# Computed minimum direct gap, electron affinity and ionisation energy for films that contain oxygen

For 6 films that contain oxygen, minimum direct gap, electron affinity and ionisation energy were calculated with HSE06+D3(BJ)-ATM, using the unnamed plane-wave code. The results are tabulated below. All structures were relaxed with PBE before these calculations.

| crystal | crystal structure | film | minimum direct gap (eV) | electron affinity (eV) | ionisation energy (eV) |
|---|---|---|---|---|---|
| LaAgSO(100) | P4/nmm | 16.4 Å | 2.040 | 2.5 | 4.51 |
| Mg3ZnO4(11-20) | R-3m | 6.0 Å | 2.895 | 2.8 | 5.70 |
| TiO2(001) | I4_1/amd | 19.4 Å | 3.120 | 4.4 | 7.20 |
| InGaZnO4(11-20) | R3m | 6.7 Å | 3.134 | 4.3 | 7.32 |
| LiLaTiO4(100) | P4/nmm | 5.6 Å | 3.494 | 2.1 | 5.41 |
| SnSiO4(100) | P-42_1m | 4.5 Å | 4.347 | 4.9 | 9.23 |

Minimum direct gap ranges from 2.040 eV for LaAgSO(100) to 4.347 eV for SnSiO4(100). A larger minimum direct gap generally goes with a higher ionisation energy, though not in every case. The tendency does not hold for LiLaTiO4(100) and TiO2(001). Despite a larger minimum direct gap (3.494 eV against 3.120 eV), LiLaTiO4(100) has a lower ionisation energy, 5.41 eV against 7.20 eV.